Table: lattice parameter a and basal-plane Drude plasma energy of crystals of space group P3m1 that contain ruthenium

For 9 crystals of space group P3m1 that contain ruthenium, the table lists lattice parameter a and basal-plane Drude plasma energy. These are calculated values, obtained with PBE in VASP.

```
crystal,a (Å),basal-plane Drude plasma energy (eV)
RuMo,2.77,6.9
NiIrRu2,2.71,6.8
CoNiRu,2.59,6.8
NiRhRu2,2.70,6.5
NiPtRu2,2.72,6.5
CoRu,2.65,6.3
NiCuRu,2.61,6.3
NiRu,2.66,5.9
HfTiRuN3,3.20,4.0
```

Comparing basal-plane Drude plasma energy with lattice parameter a across these crystals, I find no recognisable pattern. RuMo has the highest basal-plane Drude plasma energy in the table, at 6.9 eV, and HfTiRuN3 the lowest, at 4.0 eV.